For each of 18 crystals of four elements, the table gives shear modulus, elastic constant C11 and volume per atom. The values come from calculations with SevenNet-l3i5, carried out in SevenNet 0.13.0.

| crystal | structure | shear modulus (GPa) | C11 (GPa) | volume per atom (Å³) |
|---|---|---|---|---|
| ScAl2Ga2N5 | R3m | 66.61 | 310.48 | 11.91 |
| Gd2MnFeSi2 | P-4m2 | 41.65 | 163.96 | 18.29 |
| Ti3NbCN3 | P4mm | 147.67 | 468.47 | 10.14 |
| TiFeNi3Pd3 | P-4m2 | 60.42 | 231.63 | 13.23 |
| BaZrAl2O6 | P4/mmm | 105.83 | 277.75 | 10.77 |
| Li4Mg2SnPb | R-3m | 10.92 | 58.17 | 19.18 |
| Sr2TiPbO6 | P4mm | 29.35 | 152.51 | 15.06 |
| ScAl2GaN4 | P-42m | 73.79 | 217.39 | 11.89 |
| Rb2KCrF6 | Fm-3m | 13.00 | 73.70 | 18.24 |
| KAgMo2C2 | P-6m2 | 36.53 | 159.99 | 16.20 |
| VCoNiSi6 | I4mm | 36.97 | 188.68 | 13.82 |
| La2AlRuO6 | R-3 | 43.37 | 261.10 | 11.98 |
| Mg3ZnSeS3 | Pm-3m | 37.92 | 113.61 | 18.40 |
| CoNiPt2Si8 | R3m | 19.51 | 184.34 | 14.47 |
| ZrAgSiAs | P4/nmm | 36.47 | 151.18 | 17.99 |
| NaNb2AgO6 | R3 | 23.69 | 169.52 | 12.73 |
| Hf2Nb2CrC5 | R3m | 150.60 | 454.54 | 11.32 |
| Li2ZnCdF6 | R3 | 25.50 | 96.15 | 11.78 |

Across the table, the elastic constant C11 ranges from 58.17 GPa for Li4Mg2SnPb to 468.47 GPa for Ti3NbCN3. A higher elastic constant C11 mostly goes with a higher shear modulus in this set. Against the trend, CoNiPt2Si8, although its elastic constant C11 (184.34 GPa) is higher than that of Mg3ZnSeS3 (113.61 GPa), has a shear modulus of 19.51 GPa, which is lower than the 37.92 GPa of Mg3ZnSeS3. Likewise, NaNb2AgO6 has a higher elastic constant C11 than ZrAgSiAs (169.52 GPa and 151.18 GPa), but a lower shear modulus (23.69 GPa and 36.47 GPa). Splitting the table into the 3 crystals that contain niobium and the rest gives a mean elastic constant C11 of 364.18 GPa for the first group and 176.04 GPa for the second.